Below are the ionisation energy, electron affinity and band gap of 7 films with (11-20) faces. All values come from calculations with PBEsol in Quantum ESPRESSO.

| crystal | crystal structure | film | ionisation energy (eV) | electron affinity (eV) | band gap (eV) |
|---|---|---|---|---|---|
| CsNbF6(11-20) | R-3 | 4.0 Å | 9.406 | 3.7 | 5.7 |
| Ga2In3As5(11-20) | R3m | 4.2 Å | 5.179 | 3.7 | 1.5 |
| AlGa2InSb4(11-20) | P3m1 | 11.0 Å | 4.773 | 3.9 | 0.8 |
| Cd4HgTe5(11-20) | R3m | 6.9 Å | 5.178 | 3.9 | 1.3 |
| TiSiGeC(11-20) | P3m1 | 3.6 Å | 3.525 | 3.3 | 0.2 |
| AlGa4AsP4(11-20) | R3m | 3.9 Å | 5.589 | 3.8 | 1.8 |
| Al2SbP(11-20) | R3m | 14.4 Å | 4.833 | 4.6 | 0.3 |

Among these crystals, CsNbF6(11-20) has the largest band gap, at 5.7 eV, while TiSiGeC(11-20) has the smallest, at 0.2 eV. Where the band gap is larger, the ionisation energy is usually higher too. With a band gap of 0.8 eV, AlGa2InSb4(11-20) exceeds Al2SbP(11-20) (0.3 eV) in this respect, yet the ionisation energy of AlGa2InSb4(11-20), 4.773 eV, is lower than that of Al2SbP(11-20), 4.833 eV.